The table below lists the mean nearest-neighbour distance, minimum direct gap and effective hole mass of 9 crystals that contain phosphorus. All values were calculated with PBE in VASP 6.6.1. The calculations gave no indication of whether every crystal considered could be synthesized. Some were known only as hypothetical structures.

```
crystal,mean nearest-neighbour distance (Å),minimum direct gap (eV),hole mass (mₑ)
B5SbP4 (Imm2),1.9870,0.6,0.353
B4P3N (P-43m),1.7958,0.6,0.281
ScGa2BP4 (Pm),2.2100,0.9,0.700
GaB2PN2 (P3m1),1.6583,1.1,0.376
AlIn2P3 (I-4m2),2.4865,1.2,0.203
SnPN3 (Amm2),1.7335,1.4,0.877
Al2Ga3AsP4 (Imm2),2.3935,1.4,0.335
Al4As3P (Cm),2.4344,1.8,0.257
Al4GaP5 (I-4),2.3830,2.1,0.321
```

In most cases, a larger mean nearest-neighbour distance was accompanied by a smaller effective hole mass. An exception to this tendency was ScGa2BP4: its mean nearest-neighbour distance was larger than that of B4P3N (2.2100 Å against 1.7958 Å), yet its effective hole mass was larger (0.700 mₑ against 0.281 mₑ). Of the crystals in the table, AlIn2P3 had the largest mean nearest-neighbour distance, at 2.4865 Å, and GaB2PN2 the smallest, at 1.6583 Å.